The table below gives estimated Vickers hardness and density for 14 crystals that contain phosphorus, calculated with PET-MAD-S 1.6 using UPET.

```
crystal,structure,estimated Vickers hardness (GPa),density (g/cm³)
In3As2P,Cmc2_1,4.2,5.3
AlIn5As2P4,P3m1,4.4,4.7
GaIn3SbP3,R3m,4.6,5.0
Al3InSb2P2,Fmm2,4.7,4.0
AlInP2,P-4m2,5.6,3.7
Ga8Sb3As2P3,P3m1,5.7,5.0
Al4SbAsP2,R3m,5.7,3.3
Al5GaSbAs3P2,Cm,5.9,3.7
In2PN,Pmc2_1,6.0,5.7
Ga5As4P,R3m,6.3,5.1
AlGa2As2P,Imm2,6.4,4.4
Al3Ga2As3P2,R3m,6.5,3.9
Ga5AsP2N2,Cm,9.6,5.1
B8Sb3As2P3,P3m1,16.4,4.9
```

Of the crystals listed, In2PN has the highest density (5.7 g/cm³) and Al4SbAsP2 the lowest (3.3 g/cm³). In this table the density and the estimated Vickers hardness show no clear relation. The mean density is 4.0 g/cm³ among the 7 crystals that contain aluminium and 5.2 g/cm³ among the others.

These results do not establish that every crystal in the set can be made, and some of them exist only on paper.